For 13 crystals that contain carbon, the mean nearest-neighbour distance, minimum direct gap and effective electron mass were calculated with rVV10, using the unnamed plane-wave code, and the results are collected in the following table.

| crystal | mean nearest-neighbour distance (Å) | minimum direct gap (eV) | electron mass (mₑ) |
|---|---|---|---|
| CO2 (Pnma) | 1.172 | 6.355 | 0.753 |
| H3CCl (P2_1/c) | 1.236 | 5.097 | 2.081 |
| H4CSN2 (P-42_1m) | 1.152 | 3.729 | 1.749 |
| H4CSN2 (P2_12_12) | 1.151 | 3.460 | 1.205 |
| H8C16O3 (P2_12_12_1) | 1.205 | 2.775 | 2.123 |
| H4SeC7 (Pbca) | 1.238 | 2.392 | 2.271 |
| Se2C (Pa-3) | 1.714 | 2.241 | 1.663 |
| TeH8C13 (P2/c) | 1.208 | 2.129 | 5.182 |
| ZnH10C10N2Cl4 (P2_1/c) | 1.322 | 2.112 | 4.021 |
| Se2C (Pnma) | 1.716 | 1.925 | 1.116 |
| C5Br4 (P2_1/c) | 1.626 | 1.731 | 1.229 |
| PH2C8SF3 (P-1) | 1.352 | 1.623 | 3.025 |
| As2TeH4C (P2_1/c) | 1.623 | 1.112 | 0.956 |

At one end of the range lies Se2C (Pnma), whose mean nearest-neighbour distance of 1.716 Å is the largest in the table. At the other end lies H4CSN2 (P2_12_12), with 1.151 Å. The mean nearest-neighbour distance and the minimum direct gap are seen to move in opposite directions in most cases, so that crystals with a larger mean nearest-neighbour distance tend to show a smaller minimum direct gap. The trend does not hold for Se2C (Pa-3) and PH2C8SF3: although Se2C (Pa-3) has the larger mean nearest-neighbour distance of the two (1.714 Å against 1.352 Å), its minimum direct gap of 2.241 eV is larger than the 1.623 eV of PH2C8SF3. Likewise, the tendency is not followed by Se2C (Pnma) and As2TeH4C. For Se2C (Pnma), a mean nearest-neighbour distance of 1.716 Å is found, against 1.623 Å for As2TeH4C, while the minimum direct gap of Se2C (Pnma) (1.925 eV) is larger than that of As2TeH4C (1.112 eV).